# Computed maximum atomic spin moment, density of states near the Fermi level and degree of spin polarisation near the Fermi level across crystals that contain cobalt

For 12 crystals that contain cobalt we calculated the maximum atomic spin moment, density of states near the Fermi level and degree of spin polarisation near the Fermi level with rVV10 in VASP, and the results are in the table below. All geometries were relaxed with PBEsol beforehand.

\begin{tabular}{lrrr}
\hline
crystal & max. spin moment of an atom (μB) & DOS within 0.2 eV of the Fermi level (states/eV per atom) & degree of spin polarisation (\%) \\
\hline
MnCoPd2 (C2/m) & 3.5 & 1.00 & 44.23 \\
Fe2Co3Ni2Pt (Pmmm) & 2.7 & 0.78 & 44.68 \\
Fe2CoNi (Heusler) & 2.6 & 1.50 & 80.51 \\
Co4Pt5 (I4/mmm) & 1.8 & 1.00 & 39.19 \\
CoGe (P-3m1) & 1.8 & 0.85 & 45.72 \\
AlCo (P-3m1) & 1.8 & 0.86 & 47.25 \\
CoNi2 (P-3m1) & 1.6 & 1.18 & 73.35 \\
AlCo2Cu2 (Imm2) & 1.5 & 0.66 & 37.57 \\
LaCo5 (P6/mmm) & 1.4 & 1.61 & 77.68 \\
CoAu2Pd3Sn2 (Pmm2) & 1.3 & 0.64 & 32.25 \\
ThCo2Si2 (I4/mmm) & 0.5 & 0.71 & 34.80 \\
Al4CoNi2Ru (Pmmm) & 0.3 & 0.35 & 8.60 \\
\hline
\end{tabular}

The highest density of states near the Fermi level in the table belongs to LaCo5 (1.61 states/eV per atom), the lowest density of states near the Fermi level to Al4CoNi2Ru (0.35 states/eV per atom). On the whole, the density of states near the Fermi level and the degree of spin polarisation near the Fermi level go up together: a higher density of states near the Fermi level tends to come with a higher degree of spin polarisation near the Fermi level. The trend breaks for Co4Pt5 and CoGe. Co4Pt5 has a density of states near the Fermi level of 1.00 states/eV per atom and CoGe one of 0.85 states/eV per atom, yet the degree of spin polarisation near the Fermi level is 39.19 % for Co4Pt5 and 45.72 % for CoGe, so lower for Co4Pt5. The 3 crystals that contain aluminium have a mean density of states near the Fermi level of 0.62 states/eV per atom, the others one of 1.03 states/eV per atom.

A word of caution: some of these crystals exist only on paper, and calculations of this kind can't tell us which ones can be made.